### Mean nearest-neighbour distance and work function across a set of films with (101) faces

The table lists mean nearest-neighbour distance and work function for 9 films with (101) faces. All values were calculated with PBEsol in Quantum ESPRESSO 7.5.

| crystal | crystal structure | film | mean nearest-neighbour distance (Å) | work function (eV) |
|---|---|---|---|---|
| NiO(101) | P4_2/mmc | 9.7 Å | 1.8306 | 5.108 |
| Al4CuRu(101) | P4/mmm | 10.0 Å | 2.4583 | 4.333 |
| Al2Cu(101) | – | 8 Å, Cu at the surface | 2.4887 | 4.510 |
| ZnAl4Cu(101) | – | 8 Å, Zn at the surface | 2.5024 | 4.415 |
| Zr4AuP(101) | P4/mcc | 6.2 Å | 2.6574 | 3.580 |
| Zr2Rh(101) | I4/mcm | 10.5 Å | 2.6724 | 3.832 |
| Zr2Si(101) | I4/mcm | 10.3 Å | 2.7129 | 3.392 |
| PtPb4(101) | P4/nbm | 8.9 Å | 2.7955 | 3.867 |
| Na2Au(101) | I4/mcm | 6.6 Å | 2.8828 | 2.735 |

The data show an inverse tendency. A larger mean nearest-neighbour distance generally comes with a smaller work function. The tendency does not hold for every pair. For PtPb4(101), the mean nearest-neighbour distance is larger than for Zr4AuP(101) (2.7955 Å and 2.6574 Å), but the work function is larger (3.867 eV and 3.580 eV). For NiO(101), the work function is 5.108 eV. No other crystal in the table reaches this value. At the other end, Na2Au(101) has the smallest work function, 2.735 eV.